### Crystals that contain iron, calculated maximum atomic spin moment, degree of spin polarisation near the Fermi level and density of states near the Fermi level

The maximum atomic spin moment, degree of spin polarisation near the Fermi level and density of states near the Fermi level of 15 crystals that contain iron in this table come from SCAN calculations in VASP 6.6.1. Atomic positions and cells were first relaxed with PBE. Mean atomic mass is fixed by the formula, so it is not a result of these calculations.

| crystal | structure | max. spin moment of an atom (μB) | degree of spin polarisation (%) | DOS within 0.2 eV of the Fermi level (states/eV per atom) | mean atomic mass (u) |
|---|---|---|---|---|---|
| FeCo2Ni | P4/mmm | 3.0 | 62 | 0.7 | 58.10 |
| Fe4C | Pm-3m | 3.1 | 58 | 0.6 | 47.08 |
| LaFeSe3 | cubic perovskite | 3.1 | 64 | 0.7 | 86.33 |
| MnFeNiPt | Pmmm | 3.8 | 32 | 0.5 | 91.14 |
| Fe3Pt | Cu3Au type | 3.0 | 79 | 1.0 | 90.65 |
| Fe7Co | Cmmm | 2.7 | 56 | 0.7 | 56.23 |
| Fe2Ni3Au3 | P-4m2 | 3.4 | 68 | 0.8 | 109.83 |
| Fe5Ni3 | Im-3m | 3.1 | 76 | 1.2 | 56.91 |
| Fe5CuRh4 | P4/m | 3.4 | 72 | 0.8 | 75.44 |
| FeNi3 | P-6m2 | 2.9 | 65 | 0.8 | 57.98 |
| Fe2NiRu | P4/mmm | 3.2 | 39 | 1.1 | 67.86 |
| Fe2Ni3Pt3 | P-4m2 | 3.4 | 50 | 0.6 | 109.13 |
| FeCo2S4 | C2/m | 1.8 | 93 | 0.2 | 43.14 |
| Mn3Fe5 | Im-3m | 2.3 | 40 | 0.9 | 55.50 |
| Fe5Pt3 | Im-3m | 3.2 | 72 | 1.0 | 108.06 |

Crystals with a larger maximum atomic spin moment mostly have a higher mean atomic mass as well. An exception: Fe4C has a larger maximum atomic spin moment than FeNi3 (3.1 μB against 2.9 μB), while its mean atomic mass is lower (47.08 u against 57.98 u). MnFeNiPt has the largest maximum atomic spin moment in the table, 3.8 μB, and FeCo2S4 the smallest, 1.8 μB.